# Surface energy and work function of films that contain lead

The table lists surface energy and work function for 14 films that contain lead. We compute every value with PBE, running GPAW 26.7.0.

<table>
<tr><th>crystal</th><th>crystal structure</th><th>film</th><th>surface energy (J/m²)</th><th>work function (eV)</th></tr>
<tr><td>Si2PbC3(100)</td><td>Imm2</td><td>8.2 Å</td><td>2.0</td><td>4.9</td></tr>
<tr><td>YScPb(100)</td><td>I4/mmm</td><td>6.7 Å</td><td>1.2</td><td>3.5</td></tr>
<tr><td>Na6PbO5(100)</td><td>I4mm</td><td>3.9 Å</td><td>0.9</td><td>3.5</td></tr>
<tr><td>SiGe2Pb(100)</td><td>Pmn2_1</td><td>10.5 Å</td><td>0.7</td><td>4.5</td></tr>
<tr><td>PtPb(10-10)</td><td>NiAs type</td><td>15.2 Å</td><td>0.6</td><td>4.0</td></tr>
<tr><td>Na2MgPb(10-10)</td><td>P6_3/mmc</td><td>13.4 Å</td><td>0.6</td><td>3.2</td></tr>
<tr><td>RhPb2(101)</td><td>I4/mcm</td><td>4.5 Å</td><td>0.6</td><td>4.1</td></tr>
<tr><td>SrCa2MgPb2(100)</td><td>Pmn2_1</td><td>10.2 Å</td><td>0.6</td><td>3.3</td></tr>
<tr><td>Pb3SeS2(11-20)</td><td>P-3m1</td><td>6.4 Å</td><td>0.5</td><td>4.3</td></tr>
<tr><td>PdPb2(101)</td><td>I4/mcm</td><td>6.8 Å</td><td>0.5</td><td>3.9</td></tr>
<tr><td>Ge3SnPb2(100)</td><td>I-4m2</td><td>6.7 Å</td><td>0.5</td><td>4.6</td></tr>
<tr><td>Cd2CuAuPb2(110)</td><td>F222</td><td>9.5 Å</td><td>0.4</td><td>3.9</td></tr>
<tr><td>Pd2PbAs2(100)</td><td>P4/nmm</td><td>4.4 Å</td><td>0.4</td><td>4.4</td></tr>
<tr><td>InPb(11-20)</td><td>R-3m</td><td>10.5 Å</td><td>0.3</td><td>3.8</td></tr>
</table>

The work function runs from 3.2 eV for Na2MgPb(10-10) up to 4.9 eV for Si2PbC3(100). In this table, work function and surface energy don't track each other in any clear way.